# Net spin moment per atom, density of states near the Fermi level and degree of spin polarisation near the Fermi level of crystals of space group C2/m

Below are 6 crystals of space group C2/m. For each one the table gives the net spin moment per atom, density of states near the Fermi level and degree of spin polarisation near the Fermi level, as calculated with PW91 in VASP. The structures used here had been relaxed beforehand with a different method, PBE.

| crystal | net moment per atom (μB) | DOS within 0.2 eV of the Fermi level (states/eV per atom) | degree of spin polarisation (%) |
|---|---|---|---|
| Sr2HfRuO6 | 0.20 | 0.29 | 95.24 |
| HfRuPb2O6 | 0.20 | 0.32 | 90.95 |
| FeCo | 2.14 | 0.95 | 67.15 |
| FeNi | 1.59 | 0.96 | 63.85 |
| MnCrB8 | 0.06 | 0.18 | 29.88 |
| MnCo | 1.78 | 1.65 | 16.15 |

At the top end of the net spin moment per atom range sits FeCo with 2.14 μB, and at the bottom end sits MnCrB8 with 0.06 μB. In most cases, the crystals with a higher density of states near the Fermi level also show a larger net spin moment per atom. Exceptions exist. Take FeNi: its density of states near the Fermi level, 0.96 states/eV per atom, is higher than that of FeCo, 0.95 states/eV per atom. Yet its net spin moment per atom, 1.59 μB, is smaller than that of FeCo, 2.14 μB.